For 12 crystals of three elements, we calculated minimum optical phonon frequency, static permittivity and electronic permittivity with PBEsol in ABINIT 10.8.3. The results are in the table.

```
crystal,min. optical phonon at Γ (cm⁻¹),static relative permittivity,electronic relative permittivity
Cs4SnS4 (P-43m),28,9,3.87
K3I2Cl (P-3m1),44,6,2.81
SrMg2N2 (P4mm),56,25,5.73
Al5C3N (P6_3/mmc),87,18,7.23
HfSnO4 (Cmmm),117,18,4.55
Si2GeO6 (C2),127,5,2.68
ScInN2 (P-4m2),160,12,6.88
YGaN2 (P-4m2),162,14,7.20
GaAlN2 (P3m1),179,9,5.15
LiAlH4 (P-43m),248,12,3.38
BaLiH3 (cubic perovskite),292,14,5.32
LiSrH3 (cubic perovskite),297,15,4.99
```

- The highest minimum optical phonon frequency is found for LiSrH3 (297 cm⁻¹), the lowest minimum optical phonon frequency for Cs4SnS4 (28 cm⁻¹).
- We see no clear link between the minimum optical phonon frequency and the electronic permittivity here.
- The mean minimum optical phonon frequency is 279 cm⁻¹ for the 3 crystals that contain hydrogen and 107 cm⁻¹ for the rest.